Below are 9 crystals of three elements. Their volume per atom, formation energy and density of states near the Fermi level were calculated with r2SCAN. The program was the unnamed code. The mean atomic mass was not calculated. It is taken from the formula.

```
crystal      structure  volume per atom (Å³)  formation energy (eV/atom)  DOS within 0.2 eV of the Fermi level (states/eV per atom)  mean atomic mass (u)
ScNbC2            R-3m                  11.8                       -0.81                                                        0.1                  40.5
GaNiAs    half-Heusler                  15.3                       -0.28                                                        0.3                  67.8
ZnPtSn8           C222                  24.7                       -0.01                                                        0.4                 121.0
Mg2AlTl          F-43m                  22.3                        0.18                                                        0.4                  70.0
ScGaAu          P6_3mc                  18.3                       -0.81                                                        0.5                 103.9
TiAl3Ni2        P4/mmm                  13.1                       -0.61                                                        0.5                  41.0
NbAl2Co          I-4m2                  14.3                       -0.18                                                        0.7                  51.5
Zr2Nb4C3         P-3m1                  15.0                       -0.62                                                        0.8                  65.6
Mn2FeNi         P4/mmm                  10.2                        0.45                                                        1.3                  56.1
```

ZnPtSn8 has the largest volume per atom, with 24.7 Å³. Mn2FeNi has the smallest, with 10.2 Å³. The volume per atom and the mean atomic mass tend to rise together. There may be exceptions. An exception is TiAl3Ni2. Its volume per atom of 13.1 Å³ is larger than the 10.2 Å³ of Mn2FeNi. Its mean atomic mass of 41.0 u is lower than the 56.1 u of Mn2FeNi.